## Calculated density, Fermi velocity and Drude plasma energy for crystals that contain molybdenum

This table lists the density, Fermi velocity and Drude plasma energy of 9 crystals that contain molybdenum. The values were calculated with PBEsol in the unnamed code.

| crystal | structure | density (g/cm³) | mean Fermi velocity (×10⁵ m/s) | Drude plasma energy (eV) |
|---|---|---|---|---|
| WMo2 | I4/mmm | 13.5 | 7.3 | 8.17 |
| WMoN2 | Pmm2 | 12.8 | 5.6 | 7.10 |
| VWMoC | P3m1 | 11.1 | 2.7 | 4.58 |
| RhIrWMo | Pmmm | 16.5 | 7.1 | 7.17 |
| Ti2CuMo | P4/mmm | 7.2 | 3.2 | 4.73 |
| TaMoN2 | Imm2 | 12.3 | 5.1 | 4.91 |
| WMoSiGe | P3m1 | 10.5 | 4.2 | 3.60 |
| WMo3 | Immm | 12.7 | 7.0 | 8.20 |
| WMo | Cmmm | 15.0 | 7.8 | 8.13 |

Crystals with a higher Drude plasma energy tend to have a higher Fermi velocity as well. This is a general trend and not a strict rule. Comparing WMo3 and WMo shows an exception. The Drude plasma energy is higher for WMo3 (8.20 eV) than for WMo (8.13 eV). The Fermi velocity, however, is lower for WMo3 (7.0 ×10⁵ m/s) than for WMo (7.8 ×10⁵ m/s). The highest Drude plasma energy in the table belongs to WMo3 (8.20 eV). The lowest Drude plasma energy belongs to WMoSiGe (3.60 eV).